For 12 crystals that contain cobalt, we calculated the maximum atomic spin moment, density of states near the Fermi level and degree of spin polarisation near the Fermi level with PW91 in GPAW, and the results are gathered in the table below. Before these calculations, the structures were relaxed with a different method, PBE. Unlike the other columns, the mean atomic mass needs no calculation of the crystal. The formula fixes it.

```
crystal             max. spin moment of an atom (μB)  mean atomic mass (u)  DOS within 0.2 eV of the Fermi level (states/eV per atom)  degree of spin polarisation (%)
AlCo2Cu (P4/mmm)                                0.66                 52.10                                                      1.250                               73
CoNiPd (P3m1)                                   1.87                 74.68                                                      1.253                               72
CoNi2Pd (P-6m2)                                 1.84                 70.68                                                      1.268                               71
Fe4Co3Pt (Cmmm)                                 2.80                 74.41                                                      0.984                               69
MnCoNi3Pd3 (P-4m2)                              3.71                 76.15                                                      1.096                               66
CoCuPd (P3m1)                                   1.81                 76.30                                                      1.048                               66
FeCo3Ni3Pt (P4mm)                               2.76                 75.48                                                      1.035                               65
Co2NiPdPt2 (C2/m)                               1.93                112.19                                                      1.088                               60
AlCoNiIr (F-43m)                                1.30                 84.21                                                      0.768                               58
Co3HgC (Pm-3m)                                  0.46                 77.88                                                      1.099                               54
FeCo2 (I4/mmm)                                  2.56                 57.90                                                      0.793                               51
ZrTiCoSi2 (I-4m2)                               0.74                 50.84                                                      0.877                               40
```

MnCoNi3Pd3 has the largest maximum atomic spin moment of the table, 3.71 μB. At the other end is Co3HgC, with 0.46 μB. Knowing the maximum atomic spin moment of a crystal here tells us little about its density of states near the Fermi level. The mean maximum atomic spin moment is 2.71 μB among the 3 crystals that contain iron and 1.59 μB among the rest.